### Band gap, ionisation energy and electron affinity computed for films that contain zinc

The band gap, ionisation energy and electron affinity of 15 films that contain zinc are given in the table. All of them were obtained from calculations with revPBE in GPAW. The crystal structures themselves had been relaxed beforehand with a different method, PBE.

| crystal | crystal structure | film | band gap (eV) | ionisation energy (eV) | electron affinity (eV) |
|---|---|---|---|---|---|
| CaZn2As2(10-11) | P-3m1 | 12.9 Å | 0.837 | 4.5 | 3.7 |
| Mg3ZnO4(100) | I4/mmm | 10.7 Å | 2.354 | 4.6 | 2.2 |
| ZnCdTe2(11-20) | R3m | 9.0 Å | 1.654 | 5.2 | 3.6 |
| Mg2Zn8S5O5(11-20) | – | 8 Å, O at the surface | 1.812 | 5.4 | 3.6 |
| ZnGeN2(100) | Pna2_1 | 8.3 Å | 1.123 | 5.4 | 4.3 |
| Mg2Zn8Te5S5(11-20) | – | 8 Å, Te at the surface | 2.396 | 5.5 | 3.1 |
| MgZnO2(11-20) | P3m1 | 9.9 Å | 2.130 | 5.6 | 3.5 |
| Zn3CdSe2S2(11-20) | P3m1 | 10.0 Å | 1.814 | 5.7 | 3.9 |
| ZnCdHgS3(11-20) | P3m1 | 8.2 Å | 1.509 | 5.8 | 4.3 |
| Zn6Cd2TeS7(11-20) | – | 8 Å, Te at the surface | 2.322 | 5.9 | 3.6 |
| Mg2Zn8Se5S5(11-20) | – | 8 Å, Se at the surface | 2.553 | 5.9 | 3.4 |
| ZnCdSeS(11-20) | P3m1 | 4.1 Å | 2.558 | 6.0 | 3.5 |
| Zn3CdS4(11-20) | – | 8 Å, S at the surface | 2.355 | 6.1 | 3.7 |
| ZnS(11-20) | wurtzite | 7.7 Å | 2.740 | 6.1 | 3.4 |
| MgZn4S5(11-20) | – | 8 Å, S at the surface | 2.752 | 6.1 | 3.4 |

Although Mg3ZnO4(100) and Zn3CdS4(11-20) hardly differ in band gap (2.354 eV, 2.355 eV), they differ clearly in ionisation energy (4.6 eV, 6.1 eV). There is a tendency for a larger band gap to go with a higher ionisation energy. It is a tendency, not a strict rule. The tendency does not hold for Mg3ZnO4(100) and ZnCdHgS3(11-20). Although Mg3ZnO4(100) has a larger band gap (2.354 eV against 1.509 eV), its ionisation energy (4.6 eV) is lower than that of ZnCdHgS3(11-20) (5.8 eV). A further case is Mg2Zn8Te5S5(11-20) compared with Zn6Cd2TeS7(11-20). Its band gap is larger, 2.396 eV rather than 2.322 eV, while its ionisation energy is lower, 5.5 eV rather than 5.9 eV. Among the 10 crystals that contain sulfur, the ionisation energy averages 5.8 eV, while the other crystals average 5.1 eV.